This table gives calculated values of the lattice parameter a and isotopically pure lattice thermal conductivity at 300 K for 7 crystals with the antifluorite structure, obtained with PET-MAD-S 1.6+D3(BJ) in UPET. The mean atomic mass follows from the formula of each crystal and therefore does not depend on the calculations.

```
crystal  mean atomic mass (u)  a (Å)  lattice thermal conductivity at 300 K, single isotopes (W/(m K))
Na2Se                      42  6.706                                                              5.96
Na2S                       26  6.446                                                              9.26
Rb2S                       68  7.694                                                              3.49
Li2S                       15  5.628                                                             18.60
Li2Te                      47  6.421                                                             12.04
Li2O                       10  4.528                                                             35.67
K2O                        31  6.309                                                              4.56
```

There is a general tendency for the lattice parameter a to be larger where the mean atomic mass is higher. Compare Li2Te (mean atomic mass 47 u, lattice parameter a 6.421 Å) with Na2Se (mean atomic mass 42 u, lattice parameter a 6.706 Å). The mean atomic mass is higher for Li2Te, but the lattice parameter a is smaller, contrary to the tendency.